Below are 14 crystals of space group I-4m2 with their density, band gap and volume per atom. The values come from LDA calculations run in CP2K 2026.2. The mean atomic mass is taken from the formula of each crystal. It is not a result of the calculations.

| crystal | density (g/cm³) | band gap (eV) | volume per atom (Å³) | mean atomic mass (u) |
|---|---|---|---|---|
| AlSb | 5.5 | 0.000 | 22.4 | 74.4 |
| Ga3In2As5 | 5.6 | 0.000 | 24.3 | 81.3 |
| In2BSb2As | 6.0 | 0.000 | 25.8 | 93.1 |
| AlSb2As3 | 5.0 | 0.000 | 27.4 | 82.5 |
| Hg3Pb2Se5 | 7.5 | 0.296 | 31.3 | 141.1 |
| Ga2InAs2P | 5.2 | 0.324 | 23.0 | 72.5 |
| Si4Ge | 3.1 | 0.458 | 20.0 | 37.0 |
| ScGeSe2I | 4.6 | 0.742 | 28.8 | 80.5 |
| Al2InP3 | 3.4 | 1.444 | 21.5 | 43.6 |
| AlGa2P3 | 3.6 | 1.466 | 19.8 | 43.2 |
| TiGeO4 | 4.8 | 2.475 | 10.7 | 30.7 |
| LaYV2O8 | 4.6 | 2.901 | 13.7 | 38.1 |
| AlB2N3 | 3.5 | 3.148 | 7.1 | 15.1 |
| YScP2O8 | 4.1 | 4.395 | 10.8 | 27.0 |

Among these crystals, Hg3Pb2Se5 has the highest density (7.5 g/cm³) and Si4Ge the lowest density (3.1 g/cm³). In most pairs of crystals, the one with the higher density also has the higher mean atomic mass. TiGeO4 and Al2InP3 go against this. Although TiGeO4 has the higher density of the two (4.8 g/cm³ and 3.4 g/cm³), its mean atomic mass of 30.7 u is lower than the 43.6 u of Al2InP3. Al2InP3 has the heavier atoms, yet it is the less dense of the two. The reason is that its atoms take up more room: 21.5 Å³ per atom against 10.7 Å³ for TiGeO4. Likewise, AlSb has a higher density than AlSb2As3 (5.5 g/cm³ against 5.0 g/cm³), while its mean atomic mass is lower (74.4 u against 82.5 u). The volume per atom explains the difference. For AlSb2As3 it is 27.4 Å³, for AlSb it is 22.4 Å³. That is enough to make AlSb2As3 the less dense crystal, even with its heavier atoms.

Band gaps from LDA usually fall short of measured values. Whether all of these crystals can be made is not answered by such calculations. Some exist only on paper.